### Table of elastic constant C12 and volume per atom for crystals of three elements

This table gives calculated elastic constant C12 and volume per atom for 14 crystals of three elements. The method is MACE-MPA-0, and the calculations were done in MACE.

```
crystal,C12 (GPa),volume per atom (Å³)
ZrCrRu2 (P4/mmm),164,15.506
TaNiGe (P4/nmm),145,15.715
NbNiSi (half-Heusler),130,15.069
ScAlO3 (P3m1),98,11.671
MgZr4O8 (R-3m),93,14.074
ZnCd2N2 (I4/mmm),88,14.947
Sc5FeSb3 (P6_3/mcm),59,21.473
SrSi2Ge2 (P-3m1),50,22.886
LiIn4Cu (I422),39,21.070
AlSbP2 (R3m),37,26.079
Y3Sb2S (P-3m1),35,26.960
Al4InSb5 (R3m),33,31.035
Ga2In3Sb5 (R3m),30,33.591
KInS2 (I4/mcm),15,26.797
```

- Crystals with a larger volume per atom tend to have a lower elastic constant C12.
- Compare ZrCrRu2 with ScAlO3. With 15.506 Å³ against 11.671 Å³, ZrCrRu2 has the larger volume per atom. Its elastic constant C12, however, is higher, at 164 GPa against 98 GPa.
- ZrCrRu2 has the highest elastic constant C12 in the table, 164 GPa. The lowest elastic constant C12 belongs to KInS2, at 15 GPa.
- Of the crystals listed, 4 contain indium. Their mean elastic constant C12 is 29 GPa, while the remaining crystals average 90 GPa.